# Calculated volume per atom and lattice parameter c of crystals with the rutile structure

For 8 crystals with the rutile structure we have calculated the volume per atom and lattice parameter c with PBEsol, using VASP, and the results are collected in the following table.

```
crystal  volume per atom (Å³)  c (Å)
SnO2                     12.2   3.22
WS2                      18.0   3.17
GeTe2                    29.7   4.13
MgCl2                    21.5   3.70
CaI2                     41.2   4.61
HfSe2                    25.3   3.77
ZnF2                     11.7   3.14
OsS2                     17.1   3.68
```

Of all the crystals in the table, CaI2 has the largest volume per atom, 41.2 Å³, and ZnF2 the smallest, 11.7 Å³. Crystals with a larger lattice parameter c tend to have a larger volume per atom as well, though the rule is not without exceptions. Compare SnO2 with WS2. The lattice parameter c is 3.22 Å for SnO2 and 3.17 Å for WS2, so that of SnO2 is larger. Even so, the volume per atom of SnO2, 12.2 Å³, is smaller than that of WS2, 18.0 Å³.